Summary of elastic constant C44, mean nearest-neighbour distance, elastic constant C12 and elastic constant C11 for crystals that contain manganese

For 9 crystals that contain manganese we calculated the elastic constant C44, mean nearest-neighbour distance, elastic constant C12 and elastic constant C11 with MEAM, running LAMMPS, and the results are summarised below.

```
crystal       structure  C44 (GPa)  mean nearest-neighbour distance (Å)  C12 (GPa)  C11 (GPa)
MnFe2Co2Ni7       P-4m2     103.78                                2.504     147.24      271.1
MnFe2         CdI2 type      62.99                                2.482      79.30      259.5
MnFeCoNi5        P4/mmm      95.08                                2.496     155.20      241.4
MnNi3        Cu3Au type      93.46                                2.518     143.42      238.4
MnFe6Co          P4/mmm     126.21                                2.475     150.66      236.4
Mn3Fe13          P4/mmm     114.93                                2.485     129.70      233.7
Mn4FeCo3         P4/mmm      93.48                                2.451     171.67      181.8
Mn3Ni5            Im-3m     102.44                                2.462     184.40      121.3
Mn6FeNi7         P4/mmm      83.83                                2.481     242.21       70.2
```

Of these crystals, MnNi3 has the largest mean nearest-neighbour distance, at 2.518 Å, whilst Mn4FeCo3 has the smallest mean nearest-neighbour distance, at 2.451 Å. The mean nearest-neighbour distance generally follows the elastic constant C11: where one is higher, the other is usually larger. One exception is MnFe2, whose elastic constant C11 of 259.5 GPa is higher than the 238.4 GPa of MnNi3, whilst its mean nearest-neighbour distance, 2.482 Å, is smaller than 2.518 Å.